All values below are calculated results, not measurements: effective hole mass and band gap of 13 crystals of space group Cm that contain sulfur, obtained with PBE using GPAW. The structures had been relaxed with PBEsol beforehand.

| crystal | hole mass (mₑ) | band gap (eV) |
|---|---|---|
| Mg3Zn6Cd3Se4S8 | 0.479 | 1.5 |
| Mg5HgTe3Se2S | 0.408 | 1.4 |
| ZnCd3HgS5 | 0.287 | 0.8 |
| LiLu4CuAg2S8 | 0.586 | 1.8 |
| KPH2SO3 | 7.195 | 4.8 |
| Ge3PbS4 | 0.357 | 0.5 |
| Mg5HgTe2Se3S | 0.485 | 1.5 |
| Mg5HgTeSe4S | 0.434 | 1.5 |
| Nb2B2SO7 | 1.300 | 1.1 |
| Mg2ZnHgS4 | 0.610 | 1.6 |
| ZnCd6S7 | 0.312 | 1.2 |
| Bi3SbTe3S3 | 0.297 | 0.7 |
| Cd6SeS5 | 0.320 | 1.0 |

The effective hole mass of KPH2SO3 is the largest in the set (7.195 mₑ), and that of ZnCd3HgS5 is the smallest (0.287 mₑ). Crystals with a larger effective hole mass tend to have a larger band gap as well, though not without exceptions. Nb2B2SO7 goes against this: its effective hole mass is larger than that of Mg3Zn6Cd3Se4S8 (1.300 mₑ against 0.479 mₑ), yet its band gap is smaller (1.1 eV against 1.5 eV).